## Table of lattice parameter c, formation energy and density of states near the Fermi level for crystals of the NiAs type

The table lists the lattice parameter c, formation energy and density of states near the Fermi level of 8 crystals of the NiAs type. All values were calculated with AM05 in SIESTA 5.4.2.

| crystal | c (Å) | formation energy (eV/atom) | DOS within 0.2 eV of the Fermi level (states/eV per atom) |
|---|---|---|---|
| CdSe | 6.597 | −0.47 | 0.05 |
| InSn | 6.436 | 0.10 | 0.53 |
| NbN | 5.822 | −1.31 | 0.30 |
| SiGe | 5.781 | 0.28 | 0.36 |
| CoBi | 5.235 | 0.34 | 0.96 |
| CoSb | 5.120 | −0.08 | 0.68 |
| CoAs | 4.967 | −0.24 | 0.67 |
| CoP | 4.811 | −0.60 | 0.55 |

The table shows an inverse link. A larger lattice parameter c mostly comes with a lower density of states near the Fermi level. Compare CoBi with CoP. The lattice parameter c is larger for CoBi (5.235 Å) than for CoP (4.811 Å). Still, the density of states near the Fermi level of CoBi is higher, at 0.96 states/eV per atom against 0.55 states/eV per atom. At the top of the range in lattice parameter c stands CdSe, with 6.597 Å. At the bottom stands CoP, with 4.811 Å.